The table lists the band gaps of 10 crystals that contain oxygen, calculated with PBEsol in SIESTA. The mean atomic mass is not a calculated result but follows from the formula.

| crystal | structure | mean atomic mass (u) | band gap (eV) |
|---|---|---|---|
| SiO2 | Ima2 | 20 | 6.28 |
| ZnBeO2 | Pmn2_1 | 27 | 2.42 |
| K2MoO4 | C2/m | 34 | 4.14 |
| Sr2MnAlO6 | P4/mmm | 35 | 0.00 |
| SrCaCo2O5 | Pmmm | 36 | 0.00 |
| MoSO | Cmmm | 48 | 0.00 |
| ZrWO5 | Pm | 51 | 0.71 |
| Ba2TaFeO6 | Fm-3m | 61 | 0.15 |
| NiBiO3 | Imma | 63 | 0.00 |
| RuBiO3 | cubic perovskite | 72 | 0.00 |

In this table, the mean atomic mass tends to fall as the band gap rises. The tendency does not hold for ZrWO5 and Sr2MnAlO6. With 0.71 eV against 0.00 eV, ZrWO5 leads in band gap, while its mean atomic mass of 51 u is higher than the 35 u of Sr2MnAlO6.